**Density, mean nearest-neighbour distance and band gap for a set of crystals of four elements**

For this exercise I calculated the density, mean nearest-neighbour distance and band gap of 6 crystals of four elements with r2SCAN+D3(BJ)-ATM, running the unnamed code, and collected the results in the table below. Unlike the other columns, the mean atomic mass needs no calculation beyond the formula.

| crystal | density (g/cm³) | mean nearest-neighbour distance (Å) | mean atomic mass (u) | band gap (eV) |
|---|---|---|---|---|
| Ca6SiGeO2 (P4/mmm) | 3.0 | 2.532 | 37.3 | 0.184 |
| Cu2ZnSnS4 (I-42m) | 4.7 | 2.310 | 54.9 | 0.370 |
| Ba2ZrTiO6 (Fm-3m) | 6.2 | 2.177 | 51.0 | 2.828 |
| La2ScInO6 (P2_1/c) | 6.5 | 2.169 | 53.4 | 4.375 |
| Ba2TiSnO6 (Fm-3m) | 6.7 | 2.166 | 53.7 | 3.444 |
| Ba2NbGaO6 (P4/mmm) | 6.7 | 2.140 | 53.3 | 0.979 |

As a rule, where the density is higher, the mean nearest-neighbour distance is smaller. The largest mean nearest-neighbour distance in the table belongs to Ca6SiGeO2 (2.532 Å), the smallest to Ba2NbGaO6 (2.140 Å).